Crystals of space group R-3m and their volume per atom, elastic constant C13 and elastic constant C12

This table collects calculated volume per atom, elastic constant C13 and elastic constant C12 for 11 crystals of space group R-3m, obtained with r2SCAN as implemented in the unnamed plane-wave code.

| crystal | volume per atom (Å³) | C13 (GPa) | C12 (GPa) |
|---|---|---|---|
| NaCoO2 | 9.276 | 76.5 | 91.0 |
| AlGaCu2O4 | 10.391 | 100.5 | 88.1 |
| MgZn3C4N8 | 10.656 | 77.2 | 66.0 |
| Re2W3 | 15.464 | 209.2 | 247.8 |
| Ta2Re3 | 15.906 | 195.6 | 221.1 |
| NbW4 | 16.244 | 207.9 | 194.4 |
| KBiO2 | 17.419 | 44.6 | 52.7 |
| InAgSe2 | 22.558 | 47.6 | 48.9 |
| ZrSn3S8 | 23.831 | 19.3 | 25.3 |
| SrNiBr6 | 30.480 | 15.3 | 6.0 |
| Ca3La3Pb2 | 32.556 | 12.7 | 23.2 |

In general, a higher elastic constant C12 goes with a smaller volume per atom in this table, though not in every case. One case against the tendency: Re2W3, with a higher elastic constant C12 than NaCoO2 (247.8 GPa against 91.0 GPa), has a volume per atom of 15.464 Å³, which is larger than the 9.276 Å³ of NaCoO2. Averaged over the 3 crystals that contain oxygen, the volume per atom is 12.362 Å³, compared with 20.962 Å³ for the rest.